The table gives lattice parameter c, formation energy and band gap for 6 crystals of space group P-42_1m that contain nitrogen, calculated with PBE in VASP 6.6.1.

```
crystal     c (Å)  formation energy (eV/atom)  band gap (eV)
Hf4CN       6.609                     -0.9711           0.00
Y2Si3N4O3   4.940                     -2.0971           2.83
Lu2Si3N4O3  4.866                     -2.0815           2.64
Sc2Si3N4O3  4.774                     -1.9338           2.35
HfTiN       6.301                     -1.2502           0.00
La2Si3N4O3  5.164                     -2.0966           2.93
```

A larger band gap tends to go with a lower formation energy, with some exceptions. An exception is La2Si3N4O3. Its band gap, 2.93 eV, is larger than that of Y2Si3N4O3, 2.83 eV, but its formation energy, -2.0966 eV/atom, is higher than the -2.0971 eV/atom of Y2Si3N4O3. Formation energy ranges from -2.0971 eV/atom for Y2Si3N4O3 to -0.9711 eV/atom for Hf4CN. The band gaps from PBE usually fall short of measured ones.